In a series of Elk 10.4.9 calculations with WC, the effective hole mass, minimum direct gap and effective electron mass were determined for 9 crystals of two elements, and the table summarizes the outcome. The crystal structures were taken from an earlier relaxation with r2SCAN.

```
crystal    structure  hole mass (mₑ)  minimum direct gap (eV)  electron mass (mₑ)
InP      zinc blende           0.095                      0.5               0.037
GaP      zinc blende           0.201                      1.7               0.317
BSb      zinc blende           0.202                      2.5               0.312
BAs      zinc blende           0.229                      3.3               0.292
Cs3Sb          Fm-3m           0.715                      1.0               0.148
Cs3As          Fm-3m           0.733                      1.0               0.153
NaI        rock salt           0.756                      3.5               0.263
NaCl       rock salt           1.253                      5.1               0.391
NaF        rock salt           2.322                      6.4               0.561
```

Crystals with a larger effective hole mass tend to have a larger minimum direct gap as well, although the trend is not strict. Not all crystals follow the trend, as Cs3As and BSb show. The effective hole mass is larger for Cs3As (0.733 mₑ versus 0.202 mₑ), but the minimum direct gap of Cs3As, 1.0 eV, is smaller than that of BSb, 2.5 eV. The effective hole mass spans a range from 0.095 mₑ for InP up to 2.322 mₑ for NaF.